We calculated the band gap, mean nearest-neighbour distance and work function of 7 single layers. The method was RPBE, and the program was SIESTA 5.4.2.

```
crystal       band gap (eV)  mean nearest-neighbour distance (Å)  work function (eV)
Ga4Bi2Te3Se6           0.00                                 2.72               5.354
W2Se3S                 0.00                                 2.55               5.038
TaSnS4                 0.00                                 2.53               6.006
Si                     0.00                                 2.27               4.438
HfVO4                  0.00                                 2.00               5.975
TiVO4                  0.00                                 1.97               6.332
C                      0.00                                 1.44               4.224
```

Knowing the work function of a crystal in this table does not help predict its mean nearest-neighbour distance. Compare TaSnS4 and HfVO4. Their work functions are 6.006 eV and 5.975 eV, nearly equal. Their mean nearest-neighbour distances are 2.53 Å and 2.00 Å, clearly different.